# Formation energy and band gap of crystals that contain lutetium

What follows is a table of 16 crystals that contain lutetium with their formation energy and band gap. None of the values is measured. All were calculated at the PBE level using SIESTA.

| crystal | formation energy (eV/atom) | band gap (eV) |
|---|---|---|
| LuN2 (fluorite) | -0.07 | 0.00 |
| LuAlGa2O6 (Cm) | -2.52 | 2.41 |
| LaLuY2O6 (Cm) | -3.61 | 3.48 |
| LuAu2 (I4/mmm) | -0.84 | 0.00 |
| LuZrAu4 (C2/m) | -0.74 | 0.00 |
| Lu2ScIn9 (P-3m1) | -0.32 | 0.00 |
| LuScF6 (P-3m1) | -4.18 | 5.80 |
| LuSc2N3 (Immm) | -2.08 | 0.00 |
| Lu2ScGa9 (P-3m1) | -0.48 | 0.00 |
| Lu2ScTl9 (P-3m1) | -0.09 | 0.00 |
| LuAl7Au3 (R-3c) | -0.47 | 0.00 |
| Lu2ScAl9 (P-3m1) | -0.43 | 0.00 |
| LuN (rock salt) | -2.00 | 0.00 |
| LuTaO4 (P1) | -3.21 | 3.13 |
| RbLuAg8Sb4 (C2/m) | -0.12 | 0.00 |
| LuAuGe (P6_3mc) | -0.74 | 0.00 |

The band gap and the formation energy tend to run against each other. Where the band gap is larger, the formation energy is mostly lower. The series Lu2ScAl9 -0.43 eV/atom, Lu2ScGa9 -0.48 eV/atom, Lu2ScIn9 -0.32 eV/atom, Lu2ScTl9 -0.09 eV/atom replaces one element by the next one down its group, but the formation energy shows no steady trend. Calculations with PBE generally underestimate band gaps relative to measured ones.